**Results for crystals of space group P4/mmm: longitudinal speed of sound and elastic constant C44**

For 12 crystals of space group P4/mmm, the longitudinal speed of sound and elastic constant C44 were calculated with r2SCAN using VASP, and the results are given below. The column for mean atomic mass is derived from the formula alone.

| crystal | mean atomic mass (u) | longitudinal speed of sound (km/s) | C44 (GPa) |
|---|---|---|---|
| Mg3ZnO4 | 25.3 | 8.645 | 138.8 |
| YBi2ClO4 | 75.8 | 4.197 | 23.4 |
| CdCoO2 | 50.8 | 5.801 | 49.5 |
| Ge2TeS | 76.2 | 4.658 | 27.8 |
| TiIn | 81.3 | 5.155 | 86.8 |
| HfSF2 | 62.1 | 5.860 | 27.3 |
| Zr2CN | 52.1 | 8.490 | 175.7 |
| Sc3GaN4 | 32.6 | 9.208 | 169.7 |
| ZrTaCN | 74.5 | 7.172 | 155.1 |
| SnSF2 | 47.2 | 5.639 | 24.7 |
| ZrMoCN | 53.3 | 8.120 | 119.9 |
| HfCrN2 | 64.6 | 6.857 | 144.2 |

Crystals with a higher longitudinal speed of sound mostly have a higher elastic constant C44 as well, though not without exception. Compare HfSF2 and TiIn: the longitudinal speed of sound is 5.860 km/s for HfSF2 and 5.155 km/s for TiIn, yet the elastic constant C44 of HfSF2, 27.3 GPa, is lower than that of TiIn, 86.8 GPa. The tendency also fails for Mg3ZnO4 relative to ZrTaCN: despite a higher longitudinal speed of sound (8.645 km/s against 7.172 km/s), Mg3ZnO4 shows a lower elastic constant C44, namely 138.8 GPa against 155.1 GPa. The elastic constant C44 ranges from 23.4 GPa for YBi2ClO4 to 175.7 GPa for Zr2CN.